## Crystals that contain hafnium: band gap and effective electron mass

This table holds calculated values of the band gap and effective electron mass for 13 crystals that contain hafnium. All calculations used r2SCAN and were run in VASP. The geometries used here come from an earlier relaxation with PBE.

```
crystal             band gap (eV)  electron mass (mₑ)
Ca2ZrHfO6 (P4/mmm)          4.016                0.53
HfSnO4 (P2_1/m)             3.230                0.45
La2HfPbO6 (R-3)             2.871                1.93
HfSi2SnO8 (Cm)              3.367                0.50
Zr3Hf2O10 (I4/mmm)          3.873                0.97
ZrHfSiGeO8 (I-4)            4.607                1.79
HfPbO3 (Pbam)               3.168                0.35
HfAg2WS6 (R3)               0.330                0.54
HfGe2SnO8 (I-4m2)           2.690                0.30
Sr2HfSi2O8 (P4bm)           4.302                0.49
HfCdSi2O7 (C2)              4.204                0.49
KLaHf2O6 (Fm-3m)            3.132                3.77
BaSrHf2O6 (Fm-3m)           4.151                0.49
```

Sorting by the band gap does not put the effective electron mass in any recognisable order here.